Calculations with r2SCAN in VASP 6.6.1 supply the net spin moment per atom, density of states near the Fermi level and degree of spin polarisation near the Fermi level of 9 crystals of space group P-4m2, which the following table sets side by side. The structures come from an earlier relaxation with PBEsol. Unlike the other columns, the mean atomic mass needs no calculation beyond the formula itself.

```json
[
  {"crystal": "NaVCuN2", "net moment per atom (μB)": 0.2, "DOS within 0.2 eV of the Fermi level (states/eV per atom)": 0.23, "mean atomic mass (u)": 33.10, "degree of spin polarisation (%)": 90.69},
  {"crystal": "CdCoO2", "net moment per atom (μB)": 0.8, "DOS within 0.2 eV of the Fermi level (states/eV per atom)": 0.17, "mean atomic mass (u)": 50.84, "degree of spin polarisation (%)": 81.17},
  {"crystal": "Ca2HfMnBi4", "net moment per atom (μB)": 0.4, "DOS within 0.2 eV of the Fermi level (states/eV per atom)": 0.38, "mean atomic mass (u)": 143.69, "degree of spin polarisation (%)": 58.75},
  {"crystal": "ZnCuO2", "net moment per atom (μB)": 0.3, "DOS within 0.2 eV of the Fermi level (states/eV per atom)": 0.39, "mean atomic mass (u)": 40.23, "degree of spin polarisation (%)": 91.07},
  {"crystal": "RbVCuN2", "net moment per atom (μB)": 0.2, "DOS within 0.2 eV of the Fermi level (states/eV per atom)": 0.26, "mean atomic mass (u)": 45.59, "degree of spin polarisation (%)": 97.67},
  {"crystal": "TiWO4", "net moment per atom (μB)": 0.1, "DOS within 0.2 eV of the Fermi level (states/eV per atom)": 1.03, "mean atomic mass (u)": 49.28, "degree of spin polarisation (%)": 33.40},
  {"crystal": "Mn3In2Ru3C2", "net moment per atom (μB)": 0.9, "DOS within 0.2 eV of the Fermi level (states/eV per atom)": 0.74, "mean atomic mass (u)": 72.17, "degree of spin polarisation (%)": 0.84},
  {"crystal": "KVCuN2", "net moment per atom (μB)": 0.2, "DOS within 0.2 eV of the Fermi level (states/eV per atom)": 0.25, "mean atomic mass (u)": 36.32, "degree of spin polarisation (%)": 96.37},
  {"crystal": "Co4Ni3Cu", "net moment per atom (μB)": 1.1, "DOS within 0.2 eV of the Fermi level (states/eV per atom)": 1.01, "mean atomic mass (u)": 59.42, "degree of spin polarisation (%)": 71.81}
]
```

No crystal here has a net spin moment per atom above that of Co4Ni3Cu, 1.1 μB, and none falls below that of TiWO4, 0.1 μB. Crystals with a larger net spin moment per atom mostly have a higher mean atomic mass as well. Compare NaVCuN2 with TiWO4. The net spin moment per atom is larger for NaVCuN2, 0.2 μB against 0.1 μB, and still the mean atomic mass of NaVCuN2 is lower: 33.10 u against 49.28 u. The 3 crystals that contain vanadium have a mean net spin moment per atom of 0.2 μB, while the others average 0.6 μB.